The table below lists the net spin moment per atom and volume per atom of 7 crystals that contain manganese, all calculated with PBE in VASP 6.6.1.

```json
[
  {"crystal": "Ca2Mn3Ge2 (Pmma)", "net moment per atom (μB)": 0.0, "volume per atom (Å³)": 20.43},
  {"crystal": "YMn6Al6 (Immm)", "net moment per atom (μB)": 0.0, "volume per atom (Å³)": 14.56},
  {"crystal": "MnFe3Ni2Pd2 (P4mm)", "net moment per atom (μB)": 1.8, "volume per atom (Å³)": 12.86},
  {"crystal": "Zr3Mn8Al (P3m1)", "net moment per atom (μB)": 0.2, "volume per atom (Å³)": 13.75},
  {"crystal": "Hf5MnSb2 (I4/mcm)", "net moment per atom (μB)": 0.1, "volume per atom (Å³)": 20.83},
  {"crystal": "MnO (wurtzite)", "net moment per atom (μB)": 2.5, "volume per atom (Å³)": 13.86},
  {"crystal": "Ba3Mn4Pt4 (Cmcm)", "net moment per atom (μB)": 0.0, "volume per atom (Å³)": 24.17}
]
```

On the whole, the net spin moment per atom goes down as the volume per atom goes up: where the volume per atom is larger, the net spin moment per atom tends to be smaller. The tendency does not hold everywhere. Compare Hf5MnSb2 and YMn6Al6: the volume per atom is 20.83 Å³ for Hf5MnSb2 and 14.56 Å³ for YMn6Al6, while the net spin moment per atom is 0.1 μB for Hf5MnSb2 and 0.0 μB for YMn6Al6, so the net spin moment per atom of Hf5MnSb2 is larger. Zr3Mn8Al (13.75 Å³) and MnO (13.86 Å³) match closely in volume per atom. In net spin moment per atom they are clearly apart, with 0.2 μB and 2.5 μB.